For 11 crystals that contain magnesium, the table gives the mean nearest-neighbour distance, effective electron mass, density and band gap. The calculations used PBEsol as implemented in GPAW.

```
crystal              mean nearest-neighbour distance (Å)  electron mass (mₑ)  density (g/cm³)  band gap (eV)
K4Mg4SbAs3 (I4mm)                                  2.976                0.14             3.01            1.2
MgPb5Te3Se3 (P3m1)                                 2.879                0.38             6.14            0.6
MgCdTe2 (P3m1)                                     2.791                0.11             4.84            1.3
MgZn3Cd4Te8 (I-4m2)                                2.685                0.08             5.59            0.9
Mg2PbS3 (P-3m1)                                    2.667                0.37             4.86            1.1
MgPbSe2 (R3m)                                      2.658                0.48             5.13            1.1
MgZn2S3 (Imm2)                                     2.340                0.20             3.42            2.4
Mg4ZnCdO6 (P-3m1)                                  2.133                0.36             5.13            2.2
MgZnAl4O8 (F-43m)                                  1.928                0.36             4.04            4.4
Mg2C3 (Pnnm)                                       1.674                0.45             2.25            1.6
Mg3P2O8 (R-3m)                                     1.654                0.42             3.44            4.7
```

The band gap tends to be smaller in crystals whose mean nearest-neighbour distance is larger. An exception is K4Mg4SbAs3. Its mean nearest-neighbour distance is larger than that of MgZn3Cd4Te8 (2.976 Å against 2.685 Å), but its band gap is larger: 1.2 eV against 0.9 eV. Mg2C3 and Mg3P2O8 are close in mean nearest-neighbour distance (1.674 Å, 1.654 Å) but not in band gap (1.6 eV, 4.7 eV).

PBEsol usually gives band gaps smaller than those measured.